**Sulfur interstitials and their defect formation energy and maximum shift of a host atom**

Below you'll find 6 sulfur interstitials with their defect formation energy and maximum shift of a host atom. These are calculated values. The method was SevenNet-0, run in SevenNet 0.13.0.

```
crystal     crystal structure                                                                     defect  defect formation energy (eV)  max. shift of a host atom (Å)
Cd3Hg2SeS4                R3m                                           S interstitial, cell of 31 atoms                           0.9                           1.40
Cd2SeS                     Cm                                           S interstitial, cell of 37 atoms                           1.0                           1.12
CoSbS                   P2_13                                           S interstitial, cell of 25 atoms                           1.1                           1.53
CdS                     I-4m2  S interstitial, −0.5% biaxial strain in the (001) plane, cell of 33 atoms                           1.2                           1.09
KCrS2                    R-3m                                           S interstitial, cell of 29 atoms                           1.3                           0.68
NaLi3S2                 Fd-3m                                           S interstitial, cell of 25 atoms                           1.7                           0.13
```

For maximum shift of a host atom, the S interstitial in CoSbS is at the top with 1.53 Å. The S interstitial in NaLi3S2 is at the bottom with 0.13 Å. Maximum shift of a host atom and defect formation energy mostly move in opposite directions. Where the maximum shift of a host atom is larger, the defect formation energy is usually lower. Against this, the S interstitial in CoSbS has a larger maximum shift of a host atom than the S interstitial in Cd3Hg2SeS4 (1.53 Å against 1.40 Å). Its defect formation energy, 1.1 eV, is higher than that of the S interstitial in Cd3Hg2SeS4, 0.9 eV. 3 crystals in the table contain cadmium. Their mean maximum shift of a host atom is 1.20 Å, against 0.78 Å for the others.